### Band gaps of crystals that contain phosphorus

We calculated the band gaps of 11 crystals that contain phosphorus with PBEsol+D3(BJ), using VASP. The results are summarized in the table. These calculations start from structures that had already been relaxed with PBEsol. The column for mean atomic mass needs no calculation, since the formula determines it.

```
crystal   structure  band gap (eV)  mean atomic mass (u)
Ca3AsPO8        R3m          4.332                    27
Ca3SbPO8        R3m          3.199                    31
Ca3BiPO8        R3m          1.466                    38
InB2P3         Imm2          0.000                    38
GaAlP2         P3m1          1.408                    40
AlGa4P5         R3m          1.446                    46
AlGaInP3       P3m1          1.055                    51
InBAsP         P3m1          0.000                    58
SrCaPBr      P4/mmm          0.000                    60
In3AsP2          Cc          0.247                    80
InAgPBr        P2/m          0.000                    83
```

Consider Ca3AsPO8 4.332 eV, Ca3SbPO8 3.199 eV, Ca3BiPO8 1.466 eV. Here a single element moves down its group, and each step gives a lower value of the band gap. Crystals with a higher mean atomic mass tend to have a smaller band gap. For AlGaInP3 and InB2P3, the relation is reversed. The mean atomic mass of AlGaInP3 is higher (51 u against 38 u), but its band gap is larger (1.055 eV against 0.000 eV). Of the crystals listed, 3 contain oxygen. Their mean band gap is 2.999 eV, compared with 0.519 eV for the others.